### Results for crystals that contain germanium: minimum direct gap and density

The table lists minimum direct gap and density for 14 crystals that contain germanium. All values were calculated with PBEsol in the unnamed code.

```
crystal            minimum direct gap (eV)  density (g/cm³)
CsGeBr3 (R3m)                         0.47            4.476
Si3Ge (Cm)                            0.51            3.154
GeTe (R3m)                            0.52            6.348
Si3Ge11 (Cm)                          0.61            4.734
GeTe (wurtzite)                       0.73            5.067
ScGeSe2I (I-4m2)                      0.86            4.552
BeGeAs2 (I-42d)                       0.97            4.910
GeSn3O8 (I-42m)                       1.06            7.088
ZnGeO3 (R3c)                          1.66            6.466
ZrHfGe2O6 (Pmm2)                      1.90            6.203
ZrGeO3 (P4mm)                         2.22            5.095
HfTi2GeO8 (Pmm2)                      2.45            5.770
Li4Cd2SiGeO8 (Pm)                     2.86            4.423
ZnSi2GeO7 (C2)                        3.59            4.472
```

ZnSi2GeO7 has the largest minimum direct gap in the table, at 3.59 eV. CsGeBr3 has the smallest, at 0.47 eV. Knowing the density of a crystal here says little about its minimum direct gap. The 7 crystals that contain oxygen have a mean minimum direct gap of 2.25 eV. The others have a mean of 0.67 eV. The density is 4.552 g/cm³ for ScGeSe2I and 4.472 g/cm³ for ZnSi2GeO7, almost equal. The minimum direct gap, however, is 0.86 eV and 3.59 eV.